## Computed volume per atom and density of selected crystals that contain yttrium

For 11 crystals that contain yttrium, volume per atom and density were computed at the PBE level using VASP and are summarized in the table. Mean atomic masses are derived from the formulae and do not result from the calculations.

```
crystal    structure  mean atomic mass (u)  volume per atom (Å³)  density (g/cm³)
La3YO6            Pm                  60.2                  15.9              6.3
Y2Ge          P6/mmm                  83.5                  24.3              5.7
YPtC2N2         Immm                  56.0                  16.5              5.6
Y5F             I4/m                  77.3                  27.2              4.7
Y2MgC2         P-3m1                  45.2                  16.4              4.6
Y2C             R-3m                  63.3                  23.0              4.6
Y2WC6          Fm-3m                  48.2                  18.2              4.4
Y2Si     cubic Laves                  68.6                  26.2              4.3
Y3Zr2F        I4/mmm                  78.0                  31.1              4.2
YB          P6_3/mmc                  49.9                  22.5              3.7
Cs2Y          P6/mmm                 118.2                  64.2              3.1
```

- The largest volume per atom is found for Cs2Y, the smallest volume per atom for La3YO6.
- The data show a general trend of mean atomic mass rising with volume per atom.
- Compared with La3YO6, Y2WC6 has a larger volume per atom (18.2 Å³ against 15.9 Å³), while its mean atomic mass is lower (48.2 u against 60.2 u).